Mean nearest-neighbour distance, maximum zone-centre phonon frequency without LO shift and minimum optical phonon frequency of crystals of space group Pm that contain oxygen

The values below are calculated, not measured. They give the mean nearest-neighbour distance, maximum zone-centre phonon frequency without LO shift and minimum optical phonon frequency of 18 crystals of space group Pm that contain oxygen, from SevenNet-l3i5 runs in SevenNet. The calculations do not give the mean atomic mass. We obtain it from the formula.

```
crystal     mean nearest-neighbour distance (Å)  max. phonon at Γ, no LO shift (cm⁻¹)  min. optical phonon at Γ (cm⁻¹)  mean atomic mass (u)
CdGeH2O4                                   1.41                                  2739                            101.3                  31.4
ScAl3O6                                    1.76                                  1095                            -45.4                  22.2
NbSb2PO10                                  1.82                                   954                           -193.5                  37.7
HfV3O8                                     1.83                                   905                             25.9                  38.3
ZrGe2SnO6                                  1.97                                   702                           -220.4                  45.1
NbBiSb2O10                                 1.97                                   801                           -116.3                  50.4
ZnCdCu2O4                                  2.00                                   524                             45.6                  46.1
Zr2TiWO8                                   2.04                                   726                           -200.0                  45.2
AlIn3O6                                    2.05                                   707                             56.0                  46.7
Na2TaNbO6                                  2.05                                   852                             40.7                  41.6
Lu3AlO6                                    2.06                                   698                           -215.6                  64.8
ZrHf2SnO8                                  2.07                                   687                             60.0                  57.9
Zr3TiS2O6                                  2.09                                   706                            -99.7                  40.1
LaYSc2O6                                   2.13                                   649                           -115.1                  41.4
ZrSnPb2O6                                  2.13                                   660                            -53.0                  72.0
Cd3CuSn2O8                                 2.13                                   594                             49.5                  54.7
MgHg3O4                                    2.14                                   469                             24.0                  86.3
La2YScO6                                   2.16                                   575                             82.0                  50.8
```

The mean nearest-neighbour distance ranges from 1.41 Å for CdGeH2O4 to 2.16 Å for La2YScO6. As a rule, the maximum zone-centre phonon frequency without LO shift is lower where the mean nearest-neighbour distance is larger. The rule does not always hold. Among the departures from this tendency is Zr3TiS2O6. Its mean nearest-neighbour distance of 2.09 Å exceeds the 2.00 Å of ZnCdCu2O4, whereas its maximum zone-centre phonon frequency without LO shift (706 cm⁻¹) is higher than the 524 cm⁻¹ found for ZnCdCu2O4.

A negative value in this table marks an imaginary phonon frequency. An imaginary frequency means that the structure is not stable in this form.